Elastic constant C13 and static permittivity computed for crystals of space group I4_1/amd that contain oxygen

We used the unnamed code with r2SCAN to calculate the elastic constant C13 and static permittivity of 6 crystals of space group I4_1/amd that contain oxygen, and the table summarizes what came out.

```
crystal  C13 (GPa)  static relative permittivity
ThGeO4         121                          13.7
TaBO4          195                          14.3
TiO2           153                          46.9
ThSiO4         126                          12.5
ZrO2           143                          15.2
SnO2           122                           8.9
```

On the whole, crystals with a higher static permittivity also tend to have a higher elastic constant C13, although the trend is not without exceptions. ThGeO4 and ThSiO4 go against this tendency: with a static permittivity of 13.7, ThGeO4 exceeds ThSiO4 (12.5) in this respect, yet its elastic constant C13, 121 GPa, is lower than that of ThSiO4, 126 GPa.